# Crystals of three elements: density and mean nearest-neighbour distance

For 9 crystals of three elements, we calculated density and mean nearest-neighbour distance with LDA, using Quantum ESPRESSO. The results are given in the following table.

```
crystal            density (g/cm³)  mean nearest-neighbour distance (Å)
CrHO2 (Cmcm)                  4.35                               1.5797
YScS2 (P4/mmm)                4.47                               2.6386
CdZnS2 (P3m1)                 4.75                               2.3462
La4Te3S (Pm-3m)               6.68                               3.1133
LaNi2P2 (I4/mmm)              7.24                               2.4199
TaAlO4 (Cmmm)                 7.44                               1.9250
SnPb4Se5 (I4/mmm)             8.24                               2.9830
PtTeSe (P3m1)                10.40                               2.5878
Ta2VC3 (Immm)                12.27                               2.1402
```

Among these crystals, La4Te3S has the largest mean nearest-neighbour distance (3.1133 Å), while CrHO2 has the smallest (1.5797 Å). In this table, the mean nearest-neighbour distance and the density show no clear relation to each other. A similar mean nearest-neighbour distance does not imply a similar density here. For YScS2 the mean nearest-neighbour distance is 2.6386 Å and the density 4.47 g/cm³, for PtTeSe the mean nearest-neighbour distance is 2.5878 Å and the density 10.40 g/cm³.